**Crystals of space group Pmm2 that contain oxygen compared by density of states near the Fermi level and maximum atomic spin moment**

Using PBEsol in VASP, we obtained the density of states near the Fermi level and maximum atomic spin moment of 6 crystals of space group Pmm2 that contain oxygen. The table shows them.

| crystal | DOS within 0.2 eV of the Fermi level (states/eV per atom) | max. spin moment of an atom (μB) |
|---|---|---|
| TiTlSeO | 0.6 | 0.2 |
| Ti2SnPbO6 | 0.4 | 0.3 |
| V2AuBiO6 | 0.4 | 0.7 |
| NaVSeO | 0.4 | 1.8 |
| Ba2VMnO6 | 0.2 | 3.2 |
| LiMn2AgO4 | 0.4 | 3.8 |

- A trend links the two properties. When the maximum atomic spin moment is larger, the density of states near the Fermi level is usually lower.
- LiMn2AgO4 and Ba2VMnO6 go against this trend. The maximum atomic spin moment of LiMn2AgO4 is larger (3.8 μB against 3.2 μB). Yet its density of states near the Fermi level is higher: 0.4 states/eV per atom against 0.2 states/eV per atom.
- For maximum atomic spin moment, LiMn2AgO4 stands at the top with 3.8 μB. TiTlSeO stands at the bottom with 0.2 μB.